What follows is a table of 10 crystals that contain silicon. For each, the refractive index at 589 nm, extinction coefficient at 193 nm, refractive index at 193 nm and extinction coefficient at 589 nm come from calculations with SCAN, carried out in VASP.

| crystal | structure | refractive index at 589 nm | extinction coefficient at 193 nm | refractive index at 193 nm | extinction coefficient at 589 nm |
|---|---|---|---|---|---|
| MgSiO3 | Cmcm | 1.76 | 0.05 | 1.97 | 0.000 |
| MgSiAs2 | I-42d | 3.54 | 2.45 | 1.61 | 0.010 |
| Mg7CdSi4 | P-43m | 5.32 | 2.20 | 0.50 | 0.421 |
| CdSiAs2 | I-42d | 4.53 | 2.42 | 1.41 | 0.492 |
| RuSi2 | P4/mmm | 3.39 | 2.54 | 2.71 | 1.175 |
| FeRuSi4 | Pmma | 3.92 | 2.82 | 2.75 | 1.546 |
| FeRuSi4 | P4/mmm | 3.94 | 2.86 | 2.67 | 1.688 |
| FeSi2 | P4/mmm | 4.16 | 3.19 | 2.44 | 2.013 |
| WSi2 | P6_222 | 5.98 | 3.63 | 2.55 | 2.018 |
| SiSnAs2 | I-42d | 3.97 | 2.24 | 0.96 | 3.194 |

The extinction coefficient at 193 nm and the refractive index at 193 nm are broadly linked, in that crystals with a higher extinction coefficient at 193 nm mostly show a higher refractive index at 193 nm. The tendency does not hold everywhere. Compared with RuSi2, FeSi2 has a higher extinction coefficient at 193 nm (3.19 against 2.54) but a lower refractive index at 193 nm (2.44 against 2.71). The tendency does not hold for WSi2 and FeRuSi4 (Pmma) either. Here WSi2 is the crystal with the higher extinction coefficient at 193 nm, 3.63 as opposed to 2.82, while its refractive index at 193 nm (2.55) is lower than that of FeRuSi4 (Pmma) (2.75). The highest refractive index at 193 nm belongs to FeRuSi4 (Pmma) (2.75), while Mg7CdSi4 has the lowest (0.50). If we separate the 3 crystals that contain ruthenium from the rest, the mean refractive index at 193 nm comes to 2.71 for that group and 1.63 for the others.